Calculated distance to the site's neighbours and change in volume per atom of point defects in crystals that contain platinum

Here are the calculated distance to the site's neighbours and change in volume per atom of 15 point defects in crystals that contain platinum. Method: PET-OMAD-S, run in UPET.

\begin{tabular}{lrrrr}
\hline
crystal & crystal structure & defect & mean distance to neighbours (Å) & change in volume (\%) \\
\hline
Pt2PbO4 & P-1 & 6.25\% N & 1.950 & -0.41 \\
Ti7PtSi8 & Pm & Ga-doped, cell of 32 atoms & 2.626 & 0.61 \\
PdPt3Si2Ge2 & Pm & 12.5\% Ga & 2.637 & -0.22 \\
La8Pt5Ir & I-4 & 6.25\% Hf & 2.711 & -1.41 \\
Pt2SiGe & Pmn2\_1 & 12.5\% Ga & 2.668 & -0.25 \\
NaLiPt4 & F-43m & Mg-doped, cell of 24 atoms & 3.093 & -0.42 \\
NiPtIr2Si4 & Pm & Zn-doped, cell of 32 atoms & 2.581 & -0.28 \\
Ni3PtSi4 & R3 & 25\% Ge & 2.673 & 2.87 \\
Cu2Pt & Immm & 11.1\% Ni & 2.570 & -1.25 \\
PdPtIr2Si4 & Pm & 6.25\% In & 2.698 & 1.79 \\
Pt & fcc & Ga-doped, cell of 27 atoms & 2.735 & -0.31 \\
Sr2Cd5Pt5 & Amm2 & 25\% Ba & 3.547 & 0.96 \\
NbAl3Pt2 & Pmc2\_1 & Cu-doped, cell of 24 atoms & 2.734 & -0.62 \\
AlInPt & I-4m2 & 12.5\% Ag, +3.6\% biaxial strain in the (001) plane & 2.784 & 0.59 \\
PtSi & Pnma & 12.5\% Al & 2.628 & 0.17 \\
\hline
\end{tabular}

Sorted by change in volume per atom, the crystals show no clear pattern in distance to the site's neighbours. The distance to the site's neighbours is largest for Sr2Cd5Pt5 with 25% Ba, with 3.547 Å, and smallest for Pt2PbO4 with 6.25% N, with 1.950 Å.